### Crystals that contain silver compared by volume per atom, density and density of states near the Fermi level

Calculations with LDA in VASP provided the volume per atom, density and density of states near the Fermi level of 11 crystals that contain silver, which are summarized in the table below. The mean atomic mass listed in the table is not a calculated result. It follows directly from the chemical formula.

```json
[
  {"crystal": "MnAgPtSn", "structure": "F-43m", "volume per atom (Å³)": 16.10, "mean atomic mass (u)": 119.1, "density (g/cm³)": 12.290, "DOS within 0.2 eV of the Fermi level (states/eV per atom)": 0.36},
  {"crystal": "InAgAuPd", "structure": "F-43m", "volume per atom (Å³)": 16.54, "mean atomic mass (u)": 131.5, "density (g/cm³)": 13.202, "DOS within 0.2 eV of the Fermi level (states/eV per atom)": 0.31},
  {"crystal": "GaAgSeO", "structure": "R3m", "volume per atom (Å³)": 14.81, "mean atomic mass (u)": 68.1, "density (g/cm³)": 7.640, "DOS within 0.2 eV of the Fermi level (states/eV per atom)": 0.24},
  {"crystal": "La2ZnGaAg4", "structure": "R-3m", "volume per atom (Å³)": 20.62, "mean atomic mass (u)": 105.6, "density (g/cm³)": 8.500, "DOS within 0.2 eV of the Fermi level (states/eV per atom)": 0.53},
  {"crystal": "Cu3Ag2PdSn2", "structure": "Pm", "volume per atom (Å³)": 15.14, "mean atomic mass (u)": 93.8, "density (g/cm³)": 10.284, "DOS within 0.2 eV of the Fermi level (states/eV per atom)": 0.29},
  {"crystal": "Mg2Cu3Ag", "structure": "R-3m", "volume per atom (Å³)": 14.55, "mean atomic mass (u)": 57.9, "density (g/cm³)": 6.604, "DOS within 0.2 eV of the Fermi level (states/eV per atom)": 0.40},
  {"crystal": "Ag2Au2PdSb", "structure": "P-4m2", "volume per atom (Å³)": 19.91, "mean atomic mass (u)": 139.6, "density (g/cm³)": 11.644, "DOS within 0.2 eV of the Fermi level (states/eV per atom)": 0.41},
  {"crystal": "Ag2AuSb3", "structure": "Amm2", "volume per atom (Å³)": 21.78, "mean atomic mass (u)": 129.7, "density (g/cm³)": 9.885, "DOS within 0.2 eV of the Fermi level (states/eV per atom)": 0.44},
  {"crystal": "In4Ag3", "structure": "I4/mmm", "volume per atom (Å³)": 19.88, "mean atomic mass (u)": 111.8, "density (g/cm³)": 9.343, "DOS within 0.2 eV of the Fermi level (states/eV per atom)": 0.32},
  {"crystal": "La2GaAg4Sn", "structure": "R-3m", "volume per atom (Å³)": 21.12, "mean atomic mass (u)": 112.2, "density (g/cm³)": 8.824, "DOS within 0.2 eV of the Fermi level (states/eV per atom)": 0.28},
  {"crystal": "Ag3Pd2", "structure": "P4/mmm", "volume per atom (Å³)": 15.33, "mean atomic mass (u)": 107.3, "density (g/cm³)": 11.618, "DOS within 0.2 eV of the Fermi level (states/eV per atom)": 0.31}
]
```

The density ranges from 6.604 g/cm³ for Mg2Cu3Ag to 13.202 g/cm³ for InAgAuPd. There is a general tendency for the mean atomic mass to be higher in crystals whose density is higher.

An exception is found in Cu3Ag2PdSn2 and La2GaAg4Sn. The density is 10.284 g/cm³ for Cu3Ag2PdSn2 and 8.824 g/cm³ for La2GaAg4Sn, so Cu3Ag2PdSn2 has the higher density, while its mean atomic mass, 93.8 u, is lower than that of La2GaAg4Sn, 112.2 u. The heavier atoms of La2GaAg4Sn would by themselves make it denser than Cu3Ag2PdSn2. However, its volume per atom of 21.12 Å³, compared with 15.14 Å³ for Cu3Ag2PdSn2, is large enough that La2GaAg4Sn ends up less dense. Density is the ratio of mass to volume, so this accounts for the difference completely. The comparison of Ag3Pd2 with Ag2AuSb3 also runs against the tendency. Although the density of Ag3Pd2 is higher (11.618 g/cm³ against 9.885 g/cm³), its mean atomic mass of 107.3 u is lower than the 129.7 u found for Ag2AuSb3. Since density equals mean atomic mass over volume per atom, Ag2AuSb3 can be less dense than Ag3Pd2 despite its heavier atoms. This is the case here, because each atom of Ag2AuSb3 occupies 21.78 Å³ against 15.33 Å³ for Ag3Pd2. The 4 crystals that contain palladium have a mean density of 11.687 g/cm³, the others one of 9.012 g/cm³.

Whether each of these crystals can be made is not answered by calculations of this type, and some exist only on paper.